Below are the calculated longitudinal speed of sound, Poisson's ratio and Young's modulus of 13 crystals that contain aluminium. All values were obtained with MACE-MPA-0 in MACE.

| crystal | structure | longitudinal speed of sound (km/s) | Poisson's ratio | Young's modulus (GPa) |
|---|---|---|---|---|
| AlN | P6_3/mmc | 10.6 | 0.2645 | 315 |
| ZrTaAlC | P3m1 | 5.8 | 0.2498 | 228 |
| Nb3AlCo8 | C2/m | 6.2 | 0.3348 | 218 |
| MgZnAl2Ga2O8 | Imm2 | 7.8 | 0.2942 | 216 |
| ZrHf3Al12 | Amm2 | 6.3 | 0.2259 | 199 |
| AlFe2Cu | Pmmm | 5.6 | 0.3221 | 152 |
| Al3CoNiCu | Amm2 | 6.0 | 0.3241 | 145 |
| ErAl2 | cubic Laves | 5.1 | 0.1970 | 142 |
| Al3P2N | Imm2 | 8.5 | 0.2955 | 141 |
| Zr3Al | Cu3Au type | 5.5 | 0.3127 | 127 |
| NdAlAu | P6_3/mmc | 3.6 | 0.2989 | 86 |
| Al4InSbAs4 | Imm2 | 5.0 | 0.3129 | 74 |
| Al3In3Bi2SbAs3 | Cm | 3.3 | 0.3551 | 36 |

Where the Young's modulus is higher, the longitudinal speed of sound is usually higher as well. ZrTaAlC and Al3P2N run against this tendency: ZrTaAlC has the higher Young's modulus (228 GPa against 141 GPa), yet its longitudinal speed of sound is lower (5.8 km/s against 8.5 km/s).